### Calculated distance to the site's neighbours and change in volume per atom of point defects in crystals that contain selenium

The table gives the distance to the site's neighbours and change in volume per atom calculated for 12 point defects in crystals that contain selenium. The calculations were performed with VASP 6.6.1 at the PBE+D3(BJ) level.

```
crystal      crystal structure                      defect  mean distance to neighbours (Å)  change in volume (%)
BiSbTeSe2                 P2/m                     12.5% P                            2.703                 -2.80
SnSe2                CdI2 type  As-doped, cell of 27 atoms                            2.753                 -2.52
TiSnSe2S2                 P3m1  In-doped, cell of 24 atoms                            2.594                 -2.15
GaInSe2                   P3m1                     6.25% P                            2.365                 -1.86
Bi2Sb2Te5Se                R3m                      25% Pb                            3.171                 -0.95
Bi3Se4                    R-3m                     6.25% P                            2.950                 -0.81
TiPt2Se4S2                P3m1                    6.25% As                            2.500                 -0.76
NbMoTe2Se2               P-6m2                     11.1% V                            2.529                 -0.35
Sn2Se3S                   P3m1  Sb-doped, cell of 24 atoms                            2.760                  0.06
TiSeS                    P-6m2  Br-doped, cell of 24 atoms                            2.631                  0.46
WSnSeS3                   P3m1  Br-doped, cell of 24 atoms                            2.631                  0.96
ZrHf3Te3Se5                 Pm   I-doped, cell of 24 atoms                            2.956                  1.74
```

Within this set, the distance to the site's neighbours and the change in volume per atom appear to be unrelated. Of all entries, Bi2Sb2Te5Se with 25% Pb shows the largest distance to the site's neighbours (3.171 Å) and GaInSe2 with 6.25% P the smallest (2.365 Å). The 3 crystals that contain bismuth have a mean distance to the site's neighbours of 2.941 Å, compared with 2.635 Å for the others.